**On the volume per atom, maximum zone-centre phonon frequency without LO shift and minimum optical phonon frequency of crystals that contain lead**

For 10 crystals that contain lead I calculated the volume per atom, maximum zone-centre phonon frequency without LO shift and minimum optical phonon frequency with MACE-MPA-0, using MACE 0.3.16, and the following table sets out the results.

```
crystal              volume per atom (Å³)  max. phonon at Γ, no LO shift (cm⁻¹)  min. optical phonon at Γ (cm⁻¹)
SrPbSe2 (R-3m)                       31.0                                   139                             46.2
Sn2Pb3Se4S (R3m)                     28.6                                   211                             22.1
CaPbSe2 (R-3m)                       28.5                                   183                             51.2
NbSnPb2Se6 (P4/mmm)                  28.5                                   256                           -110.2
Sn3PbS4 (R-3m)                       25.6                                   228                            -32.7
GePb2C (P-4m2)                       25.0                                   362                             57.4
Ge2PbC (R3m)                         21.1                                   482                             62.6
BaSrNbPbO6 (Pmmm)                    15.9                                   668                           -220.6
La2SnPbO6 (I4/m)                     15.8                                   670                           -218.2
ScNbPb2O6 (Pmm2)                     14.5                                   708                            -87.9
```

I find the largest volume per atom for SrPbSe2, at 31.0 Å³, and the smallest for ScNbPb2O6, at 14.5 Å³. If I compare two crystals from the table, the one with the higher maximum zone-centre phonon frequency without LO shift more often than not has the smaller volume per atom. Compare Sn2Pb3Se4S and CaPbSe2. The maximum zone-centre phonon frequency without LO shift is 211 cm⁻¹ for Sn2Pb3Se4S and 183 cm⁻¹ for CaPbSe2, the volume per atom 28.6 Å³ and 28.5 Å³. Here the crystal with the higher maximum zone-centre phonon frequency without LO shift has the larger volume per atom, contrary to the trend. Splitting the table into the 3 crystals that contain oxygen and the rest, I find mean values of volume per atom of 15.4 Å³ and 26.9 Å³.

A word on the signs in the table: a negative frequency is my shorthand for an imaginary one, and an imaginary frequency means the structure is not stable as it stands. These calculations do not tell me whether all of these crystals can be made, and some of them exist only on paper.